Calculations with PBE in VASP gave the volume per atom and density of 8 crystals of space group P-62m, which are listed in the table. Mean atomic masses were taken from the formulas, not from the calculations.

| crystal | mean atomic mass (u) | volume per atom (Å³) | density (g/cm³) |
|---|---|---|---|
| Si5C | 25.4 | 12.90 | 3.27 |
| Mg3Zr2CuSi3 | 44.8 | 17.84 | 4.17 |
| Be3Sb | 37.2 | 14.54 | 4.25 |
| Cd4Se | 105.7 | 35.97 | 4.88 |
| Zr4Ag | 94.6 | 29.74 | 5.28 |
| HfC5 | 39.8 | 9.60 | 6.88 |
| Lu3TlSe5 | 124.9 | 29.01 | 7.15 |
| Zr6InPb2 | 119.6 | 23.81 | 8.34 |

In most pairs of crystals, the one with the higher mean atomic mass also had the higher density. An example that did not follow was Cd4Se against HfC5. The mean atomic mass was 105.7 u for Cd4Se and 39.8 u for HfC5, yet the density of Cd4Se (4.88 g/cm³) was lower than that of HfC5 (6.88 g/cm³). Although the atoms of Cd4Se are heavier than those of HfC5, Cd4Se has the lower density. This is because its volume per atom, 35.97 Å³, exceeds that of HfC5, 9.60 Å³, by enough to outweigh the greater mass. Of all entries, Zr6InPb2 had the highest density, at 8.34 g/cm³, and Si5C the lowest, at 3.27 g/cm³.